**Table of density, Fermi velocity, volume per atom and density of states near the Fermi level for crystals that contain indium**

This table holds calculated density, Fermi velocity, volume per atom and density of states near the Fermi level for 8 crystals that contain indium. The calculations used PBE+D3(BJ) and were run in CP2K 2026.2.

| crystal | structure | density (g/cm³) | mean Fermi velocity (×10⁵ m/s) | volume per atom (Å³) | DOS within 0.2 eV of the Fermi level (states/eV per atom) |
|---|---|---|---|---|---|
| NaIn | R-3m | 4.328 | 9.29 | 26.44 | 0.44 |
| InCd2 | I4/mmm | 7.957 | 12.24 | 23.63 | 0.36 |
| InCd3 | Immm | 8.041 | 12.04 | 23.34 | 0.33 |
| InAs | rock salt | 6.873 | 8.38 | 22.92 | 0.57 |
| In2Cu | I4/mmm | 8.067 | 12.70 | 20.12 | 0.37 |
| InAgAu2 | F-43m | 14.131 | 13.19 | 18.11 | 0.27 |
| In2Cu | CdI2 type | 7.905 | 11.06 | 20.53 | 0.33 |
| InBi | P4/nmm | 8.994 | 6.58 | 29.89 | 0.30 |

The volume per atom and the Fermi velocity tend to move in opposite directions in this set. InCd2 does not follow this: its volume per atom is larger than that of InAs (23.63 Å³ against 22.92 Å³), yet its Fermi velocity is higher (12.24 ×10⁵ m/s against 8.38 ×10⁵ m/s).

The largest volume per atom in the table belongs to InBi (29.89 Å³), the smallest to InAgAu2 (18.11 Å³). For InCd3 the Fermi velocity is 12.04 ×10⁵ m/s and for InAs it is 8.38 ×10⁵ m/s, a clear difference, even though their volume per atom values, 23.34 Å³ and 22.92 Å³, are nearly the same.